### Computed band gap and surface energy for films that contain iodine

For 10 films that contain iodine, we calculate the band gap and surface energy with r2SCAN, running the calculations in the unnamed code, and collect the results in the table below.

| crystal | crystal structure | film | band gap (eV) | surface energy (J/m²) |
|---|---|---|---|---|
| CuI(110) | zinc blende | 14.8 Å | 1.93 | 0.14 |
| CsIBr2(10-10) | R-3m | 7.4 Å | 2.11 | 0.11 |
| SrBiIO2(100) | Cmcm | 8.8 Å | 1.37 | 0.92 |
| BiSb2I2Br(100) | P2_1 | 8.7 Å | 1.31 | 0.02 |
| AgIO4(001) | I4_1/a | 8.8 Å | 0.82 | 0.28 |
| TlPbI3(110) | Cmcm | 8.7 Å | 2.90 | 0.16 |
| Rb2SiI5Br(100) | I4mm | 15.8 Å | 0.71 | 0.09 |
| CuAgI2(11-20) | P3m1 | 10.8 Å | 1.74 | 0.07 |
| NaIO4(001) | I4_1/a | 5.7 Å | 3.14 | 0.25 |
| Li2HIO(001) | Pnma | 6.5 Å | 4.52 | 0.23 |

Between BiSb2I2Br(100), at 0.02 J/m², and SrBiIO2(100), at 0.92 J/m², lie the surface energies of all the other crystals. Knowing the band gap of a crystal here tells us little about its surface energy.